Here 13 crystals that contain titanium are compared by their formation energy and Poisson's ratio, each value calculated with PET-MAD-S 1.6 as implemented in UPET. Keep in mind that some of these crystals exist only on paper, and calculations like these do not tell us whether all of them can be made.

```
crystal,formation energy (eV/atom),Poisson's ratio
TiW2SnS8 (C2/m),-0.817,0.23
TiVC2 (P-4m2),-0.241,0.33
Ti3WSi4 (Pmm2),-0.354,0.32
TiWMoSnS8 (P-1),-0.821,0.23
ScTiN2 (Pmmn),-2.115,0.21
TiTaCu6 (Pmm2),-0.004,0.34
Ti2VMoN4 (Cm),-1.388,0.29
ZrHf4TiN4 (Pm),-1.574,0.27
TiWC2 (Pmm2),-0.357,0.24
TiTl2As2S6 (P-3),-0.692,0.29
TiNb3 (P4/mmm),0.033,0.45
ZrHfTiN3 (P2_1/m),-1.942,0.24
TiMo3N4 (P2/m),-0.836,0.24
```

If the rows are compared pairwise, the one with the higher formation energy usually also has the higher Poisson's ratio. Against the tendency, TiW2SnS8 combines a higher formation energy than ZrHf4TiN4 (-0.817 eV/atom against -1.574 eV/atom) with a Poisson's ratio that is lower (0.23 against 0.27). The Poisson's ratio ranges from 0.21 for ScTiN2 up to 0.45 for TiNb3.